The following table collects the calculated density of states near the Fermi level and outward shift of the neighbours of 13 point defects in crystals that contain carbon. The calculations were carried out in VASP 6.6.1 at the PBE level.

```
crystal     crystal structure                                                                      defect  DOS within 0.4 eV of the Fermi level (states/eV per atom)  mean outward shift of neighbours (Å)
Nb4C3N                   Fmm2                             N-on-C antisite (site 1 of 2), cell of 24 atoms                                                      0.614                                 0.005
BaHfCCl                   R3m                                                Cl vacancy, cell of 27 atoms                                                      0.416                                -0.039
HfWCN                    P3m1                                                 N vacancy, cell of 35 atoms                                                      0.405                                 0.023
HfTi3CN3                  R3m                                           N-on-C antisite, cell of 32 atoms                                                      0.376                                 0.011
HfTi2CN2                 P3m1                                           N-on-C antisite, cell of 24 atoms                                                      0.366                                 0.014
ZrHf3CN3                 I4mm                         N vacancy (next to 4 Hf and 2 Zr), cell of 31 atoms                                                      0.296                                 0.059
Hf2TiCN2                 P3m1                           Hf-on-Ti antisite (next to 6 N), cell of 36 atoms                                                      0.279                                 0.026
TiTaNbC3                 P2/m                                                Ti vacancy, cell of 23 atoms                                                      0.277                                 0.063
HfTiCN                 P4/mmm  C-on-N antisite, +0.5% biaxial strain in the (001) plane, cell of 32 atoms                                                      0.264                                -0.015
TiTa2C3                 P-3m1                                                Ta vacancy, cell of 23 atoms                                                      0.264                                 0.047
ZrTa4C5                  R-3m                                  Ta vacancy (site 1 of 2), cell of 29 atoms                                                      0.262                                 0.037
Si5Ge2SnC4                 Cm                            Si-on-C antisite (site 2 of 4), cell of 24 atoms                                                      0.175                                 0.283
Si2GeSnC2                P3m1                           Ge-on-Si antisite (next to 4 C), cell of 24 atoms                                                      0.114                                 0.098
```

With respect to the density of states near the Fermi level, the extremes are the N-on-C antisite in Nb4C3N at 0.614 states/eV per atom and the Ge-on-Si antisite in Si2GeSnC2 at 0.114 states/eV per atom. The density of states near the Fermi level and the outward shift of the neighbours tend to move in opposite directions across the table. The tendency does not hold for the N vacancy in HfWCN and the C-on-N antisite in HfTiCN. With a density of states near the Fermi level of 0.405 states/eV per atom, the N vacancy in HfWCN exceeds the C-on-N antisite in HfTiCN (0.264 states/eV per atom), but the outward shift of the neighbours of the N vacancy in HfWCN, 0.023 Å, is larger than that of the C-on-N antisite in HfTiCN, -0.015 Å. Of the crystals listed, 7 contain nitrogen. Their mean density of states near the Fermi level is 0.371 states/eV per atom, while that of the others is 0.251 states/eV per atom.